Minimum direct gaps, calculated with DD-r2SCANH in VASP, for 8 crystals that contain tellurium. Values are below. Note on geometry. Relaxed earlier with HSE06, a different method. Not computed: mean atomic mass. It is fixed by the formula.

```
crystal             mean atomic mass (u)  minimum direct gap (eV)
AlAgTe2 (I-42d)                       98                     2.27
AlAuTe2 (I-42d)                      120                     1.20
PbTe (rock salt)                     167                     1.22
ZnTe (P6_422)                         96                     1.38
Al2CuAsTe2 (I-4m2)                    75                     1.86
GaBiTeO6 (P312)                       56                     4.51
Mg4Te3S (Cm)                          64                     3.48
HgTe (P3_221)                        164                     1.51
```

Trend: higher mean atomic mass, smaller minimum direct gap. It holds for most rows, not all. Not all pairs follow. For AlAgTe2, mean atomic mass is 98 u and minimum direct gap is 2.27 eV. For ZnTe, mean atomic mass is 96 u and minimum direct gap is 1.38 eV. So the higher mean atomic mass comes with the larger minimum direct gap here. The minimum direct gap of GaBiTeO6 is the largest here, 4.51 eV. That of AlAuTe2 is the smallest, 1.20 eV.